### Crystals of two elements, minimum direct gaps from calculation

Listed are 9 crystals of two elements with their minimum direct gaps, as calculated with HSE06 in VASP 6.6.1. The calculations use structures relaxed earlier with r2SCAN. The mean atomic mass is not a calculated result but follows from the chemical formula.

```
crystal             mean atomic mass (u)  minimum direct gap (eV)
ZnSe (P6_3mc)                         72                     2.46
Li3Sb (P6_3/mmc)                      36                     2.51
GaN (P4_2/mnm)                        42                     3.23
Si7Ge (P-4m2)                         34                     1.26
K2O (antifluorite)                    31                     3.67
Mg3Bi2 (P-3m1)                        98                     0.31
PtP2 (Pa-3)                           86                     2.10
TiO2 (Fd-3m)                          27                     3.22
SiGe3 (P3m1)                          61                     0.72
```

Crystals with a larger minimum direct gap generally have a lower mean atomic mass. ZnSe departs from this: its minimum direct gap is larger than that of Si7Ge (2.46 eV against 1.26 eV), yet its mean atomic mass is higher (72 u against 34 u). The largest minimum direct gap, 3.67 eV, belongs to K2O, the smallest, 0.31 eV, to Mg3Bi2.